Films that contain tantalum: surface energy and mean nearest-neighbour distance

Below, the table shows the surface energy and mean nearest-neighbour distance of 11 films that contain tantalum, as we calculate them with SevenNet-0 in SevenNet 0.13.0.

| crystal | crystal structure | film | surface energy (J/m²) | mean nearest-neighbour distance (Å) |
|---|---|---|---|---|
| TaW6(010) | Fmmm | 11.2 Å | 3.06 | 2.703 |
| TaWMo2(010) | Cmm2 | 6.8 Å | 2.85 | 2.693 |
| TaMo(100) | Cmmm | 6.4 Å | 2.89 | 2.679 |
| Ta2NbGe6(001) | C222 | 6.8 Å | 1.17 | 2.668 |
| TaSi2(0001) | P6_222 | 4.4 Å | 1.71 | 2.595 |
| Hf2TaC3(001) | I4/mmm | 20.4 Å | 1.59 | 2.246 |
| Ta2CS(11-20) | R-3m | 8.1 Å | 1.53 | 2.239 |
| TaC(110) | rock salt | 6.3 Å | 2.79 | 2.143 |
| TiTaCN(11-20) | R3m | 7.7 Å | 2.42 | 2.068 |
| LaTaO4(001) | P2_1/c | 3.8 Å | 0.67 | 1.975 |
| TaAlO4(010) | Pbcn | 11.3 Å | 1.07 | 1.851 |

The mean nearest-neighbour distance and the surface energy mostly rise together: a larger mean nearest-neighbour distance usually comes with a higher surface energy. Ta2NbGe6(001) does not follow this trend. Its mean nearest-neighbour distance is larger than that of TaC(110) (2.668 Å against 2.143 Å), but its surface energy is lower (1.17 J/m² against 2.79 J/m²). TaWMo2(010) and Ta2NbGe6(001) have nearly the same mean nearest-neighbour distance (2.693 Å and 2.668 Å), but their surface energies differ clearly (2.85 J/m² and 1.17 J/m²).